# Films with (10-10) faces: minimum direct gap and electron affinity

Using VASP with HSE03, we computed the minimum direct gap and electron affinity of 13 films with (10-10) faces. The table gives the values. Structure relaxation had been done in advance, with PBEsol.

```
crystal                 crystal structure                    film  minimum direct gap (eV)  electron affinity (eV)
AlGaCu2O4(10-10)                    P-3m1                  12.6 Å                    2.717                   3.546
CuH(10-10)                       wurtzite                  12.2 Å                    1.762                   3.770
SiC(10-10)                         P6_3mc        10.7 Å, H-capped                    3.328                   2.163
InAs(10-10)                      wurtzite                  14.9 Å                    0.923                   4.170
Pb3SeS2(10-10)                      P-3m1                  14.6 Å                    1.111                   3.872
AlF3(10-10)                          R-3c                   7.1 Å                    8.000                   3.300
AlAs(10-10)                      wurtzite                  10.4 Å                    2.169                   3.660
HgTe(10-10)                      wurtzite                   8.0 Å                    1.133                   4.041
Al2Ga2In2As3P3(10-10)                   –   7 Å, P at the surface                    1.765                   3.849
Al2Ga2In2Sb3As3(10-10)                  –  7 Å, Sb at the surface                    0.624                   3.665
CdTe(10-10)                      wurtzite                   7.9 Å                    2.010                   3.605
MgO(10-10)                       wurtzite                  11.4 Å                    4.237                   2.285
AlGaInAs3(10-10)                        –  7 Å, As at the surface                    1.441                   3.744
```

As a tendency, a larger electron affinity went with a smaller minimum direct gap in this table. HgTe(10-10) and Al2Ga2In2Sb3As3(10-10) went against the tendency. The electron affinity was larger for HgTe(10-10) (4.041 eV) than for Al2Ga2In2Sb3As3(10-10) (3.665 eV), while the minimum direct gap of HgTe(10-10) (1.133 eV) was larger than that of Al2Ga2In2Sb3As3(10-10) (0.624 eV).

The 4 crystals that contain indium had a mean minimum direct gap of 1.188 eV, the others one of 2.941 eV. The minimum direct gap was largest for AlF3(10-10) (8.000 eV) and smallest for Al2Ga2In2Sb3As3(10-10) (0.624 eV).